Table of Fermi velocity and basal-plane phonon-limited resistivity at 300 K for crystals of space group P3m1

We calculated the Fermi velocity and basal-plane phonon-limited resistivity at 300 K of 9 crystals of space group P3m1 with r2SCAN. The calculations were run in the unnamed plane-wave code, and the results are collected in the table below. The mean atomic mass needs no calculation of this kind, since it is fixed by the formula of each crystal.

| crystal | mean atomic mass (u) | mean Fermi velocity (×10⁵ m/s) | basal-plane phonon-limited resistivity at 300 K (μΩ cm) |
|---|---|---|---|
| NbVBC | 41.67 | 5.5 | 14.6 |
| ZrNbCN | 52.54 | 4.9 | 31.7 |
| TaSiC2 | 58.26 | 3.4 | 75.8 |
| TiTaCN | 63.71 | 4.2 | 34.9 |
| HfNbCN | 74.35 | 3.0 | 32.8 |
| HfMoCO | 75.61 | 2.3 | 52.2 |
| NbWCN | 75.69 | 4.0 | 28.0 |
| HfMoPC | 79.36 | 3.2 | 49.6 |
| TiTaN | 80.94 | 4.2 | 23.6 |

The Fermi velocity and the basal-plane phonon-limited resistivity at 300 K tend to run in opposite directions here. Where the Fermi velocity is higher, the basal-plane phonon-limited resistivity at 300 K is mostly lower. One exception is TaSiC2. Its Fermi velocity is higher than that of HfNbCN (3.4 ×10⁵ m/s against 3.0 ×10⁵ m/s), yet its basal-plane phonon-limited resistivity at 300 K is higher (75.8 μΩ cm against 32.8 μΩ cm).

Of the crystals listed, NbVBC has the highest Fermi velocity, at 5.5 ×10⁵ m/s, and HfMoCO has the lowest Fermi velocity, at 2.3 ×10⁵ m/s. A mean Fermi velocity of 2.8 ×10⁵ m/s is found for the 3 crystals that contain hafnium, against 4.4 ×10⁵ m/s for all other crystals in the table.